**Crystals that contain oxygen compared by volume per atom and shear modulus**

The table lists the volume per atom and shear modulus of 10 crystals that contain oxygen, which we calculate with SevenNet-0+D3(BJ) in SevenNet.

| crystal | structure | volume per atom (Å³) | shear modulus (GPa) |
|---|---|---|---|
| AlGaIn2O6 | P-6m2 | 11.4 | 70.95 |
| LaScSb2O6 | R3m | 17.9 | 13.05 |
| Sr2I2O | Cmmm | 30.1 | 15.15 |
| ScGa2InO6 | Cm | 12.2 | 34.91 |
| TaNb5O15 | P1 | 13.2 | 43.98 |
| SrTl2O2 | R-3m | 21.2 | 11.94 |
| Y3NbO7 | Cmcm | 13.2 | 74.83 |
| YTaO4 | P2_1 | 12.0 | 75.97 |
| GaInBi2O6 | P-6m2 | 14.5 | 37.14 |
| NaHf2BiO6 | P4/mmm | 13.6 | 71.32 |

- Sr2I2O has the largest volume per atom in the table (30.1 Å³), and AlGaIn2O6 has the smallest volume per atom (11.4 Å³).
- The volume per atom mostly decreases as the shear modulus increases: a higher shear modulus usually comes with a smaller volume per atom.
- Compared with ScGa2InO6, NaHf2BiO6 has a higher shear modulus (71.32 GPa against 34.91 GPa) but a larger volume per atom (13.6 Å³ against 12.2 Å³), contrary to the trend.